A table of crystals of space group Pm and their minimum optical phonon frequency and bulk modulus

We calculated the minimum optical phonon frequency and bulk modulus for 8 crystals of space group Pm with PET-OMat-S in UPET, and the results are listed below.

\begin{tabular}{lrr}
\hline
crystal & min. optical phonon at Γ (cm⁻¹) & bulk modulus (GPa) \\
\hline
Si7Ge8Sn & 42.6 & 68 \\
GeSn3C2 & 43.5 & 77 \\
Al4Pt3Ir & 70.5 & 138 \\
Mn4RhIr3Si4 & 89.3 & 152 \\
Al2Ni4BiSb & 96.2 & 115 \\
Hf2Ti2VSi3 & 101.4 & 139 \\
Ta3MoSi4 & 104.8 & 205 \\
Ti3TaSi3Ge & 122.3 & 154 \\
\hline
\end{tabular}

The bulk modulus runs from 68 GPa for Si7Ge8Sn up to 205 GPa for Ta3MoSi4. There is a tendency here: a higher minimum optical phonon frequency usually goes along with a higher bulk modulus.

The trend is not followed by Al2Ni4BiSb and Al4Pt3Ir. The minimum optical phonon frequency of Al2Ni4BiSb is higher (96.2 cm⁻¹, against 70.5 cm⁻¹ for Al4Pt3Ir), while the bulk modulus of Al2Ni4BiSb, at 115 GPa, is lower than the 138 GPa of Al4Pt3Ir. Averaged over the 3 crystals that contain germanium, the bulk modulus is 100 GPa. Over all the others, it is 150 GPa.